VASP 6.6.1 calculations at the LDA level gave the band gap, lattice parameter a and density of the 6 crystals with the half-Heusler structure listed here.

```
crystal  band gap (eV)   a (Å)  density (g/cm³)
TiPtSi           0.881  5.8111             9.17
TiPtGe           0.875  5.8826            10.30
TiPtSn           0.804  6.1200            10.48
LiInGe           0.000  6.2303             5.34
LiPbBi           0.000  7.2194             7.47
CdHgSb           0.000  6.7706             9.30
```

- The band gap decreases at every step of the series TiPtSi 0.881 eV, TiPtGe 0.875 eV, TiPtSn 0.804 eV, where one element moves down a group.
- As a rule, a larger lattice parameter a goes with a smaller band gap in this table.
- The band gap averages 0.853 eV over the 3 crystals that contain titanium and 0.000 eV over all others.

As is usual for LDA, the calculated band gaps are expected to be smaller than measured ones. Because LDA usually underestimates volumes slightly, the resulting densities are slightly too high.